The effective electron mass and electronic permittivity shown below for 8 crystals that contain titanium were calculated with PBEsol, with every run done in VASP.

| crystal | structure | electron mass (mₑ) | electronic relative permittivity |
|---|---|---|---|
| TiGe2O6 | C222 | 1.918 | 2.96 |
| TiO2 | P4_12_12 | 0.922 | 3.23 |
| CsTiTlCl6 | P3m1 | 2.246 | 3.95 |
| Hf3TiO8 | P-43m | 2.071 | 5.54 |
| LiLaHfTiO6 | F-43m | 0.601 | 5.57 |
| Ba2ZrTiO6 | Fm-3m | 0.592 | 5.70 |
| KLaTi2O6 | Fm-3m | 0.544 | 6.76 |
| TiO2 | P4_2/nmc | 0.696 | 8.08 |

- The largest effective electron mass in the table, 2.246 mₑ, is found for CsTiTlCl6. At the other end, KLaTi2O6 has the smallest effective electron mass, 0.544 mₑ.
- Where the effective electron mass is larger, the electronic permittivity is usually lower.
- Compare CsTiTlCl6 and TiGe2O6. The effective electron mass of CsTiTlCl6 (2.246 mₑ) is larger than that of TiGe2O6 (1.918 mₑ), but the electronic permittivity of CsTiTlCl6 (3.95) is higher than that of TiGe2O6 (2.96).
- Hf3TiO8 and TiO2 (P4_12_12) also go against the tendency: Hf3TiO8 has the larger effective electron mass (2.071 mₑ against 0.922 mₑ), yet its electronic permittivity is higher than that of TiO2 (P4_12_12) (5.54 against 3.23).